Table of mean nearest-neighbour distance and minimum direct gap for films that contain oxygen

The mean nearest-neighbour distance and minimum direct gap were calculated for 9 films that contain oxygen. The method is r2SCAN. The program is VASP.

```
crystal         crystal structure    film  mean nearest-neighbour distance (Å)  minimum direct gap (eV)
Y2O3(0001)                  P-3m1   5.8 Å                               2.2780                     4.74
HfO2(100)                  Pca2_1   5.2 Å                               1.9866                     4.60
ZnCdO2(010)                    Cm   5.1 Å                               1.9705                     1.37
TaNO(100)                  P2_1/c   4.9 Å                               1.9542                     1.63
LaScAl2O6(100)               Imm2   8.0 Å                               1.9441                     3.66
AlInO3(11-20)                 R3m   9.7 Å                               1.8919                     1.92
TiO2(110)                P4_2/mnm  13.0 Å                               1.8719                     2.46
Nb2O5(010)                   Pmmn  12.9 Å                               1.8600                     2.67
Al2O3(11-20)                  R3m  10.6 Å                               1.8021                     4.28
```

The minimum direct gap is largest for Y2O3(0001) (4.74 eV) and smallest for ZnCdO2(010) (1.37 eV). The mean nearest-neighbour distance and the minimum direct gap show no clear relation in this table.